**Calculated shear modulus, mean nearest-neighbour distance and maximum zone-centre phonon frequency without LO shift for crystals that contain hafnium**

This table holds calculated shear modulus, mean nearest-neighbour distance and maximum zone-centre phonon frequency without LO shift for 10 crystals that contain hafnium. The method was PBEsol, run in the unnamed plane-wave code. Unlike the other values, the mean atomic mass is simply worked out from the formula.

| crystal | shear modulus (GPa) | mean nearest-neighbour distance (Å) | max. phonon at Γ, no LO shift (cm⁻¹) | mean atomic mass (u) |
|---|---|---|---|---|
| Ba3HfTi2O9 (Cmm2) | 96.09 | 2.1037 | 755.94 | 55 |
| ZrHfTi2Si8 (Amm2) | 108.42 | 2.5221 | 454.39 | 49 |
| HfZn4SiO8 (I-4) | 30.55 | 1.8301 | 841.66 | 43 |
| HfC (rock salt) | 192.03 | 2.3034 | 451.76 | 95 |
| HfMoN2 (Pnnm) | 190.33 | 2.2176 | 608.81 | 76 |
| HfRu (CsCl type) | 104.64 | 2.7796 | 170.51 | 140 |
| HfTiC2 (P4/mmm) | 185.83 | 2.2284 | 652.72 | 63 |
| HfTiGe (P4/nmm) | 43.30 | 2.6312 | 263.59 | 100 |
| Ba3ZrHf2O9 (P-3m1) | 103.17 | 2.2525 | 788.81 | 67 |
| HfNb2C3 (P-3m1) | 211.09 | 2.2411 | 633.90 | 67 |

The highest maximum zone-centre phonon frequency without LO shift belongs to HfZn4SiO8, with 841.66 cm⁻¹. The lowest maximum zone-centre phonon frequency without LO shift belongs to HfRu, with 170.51 cm⁻¹. Crystals with a larger mean nearest-neighbour distance tend to have a lower maximum zone-centre phonon frequency without LO shift. The rule is not strict. Compare Ba3ZrHf2O9 and HfMoN2. Ba3ZrHf2O9 has the larger mean nearest-neighbour distance, 2.2525 Å against 2.2176 Å. But its maximum zone-centre phonon frequency without LO shift, 788.81 cm⁻¹, is higher than the 608.81 cm⁻¹ of HfMoN2.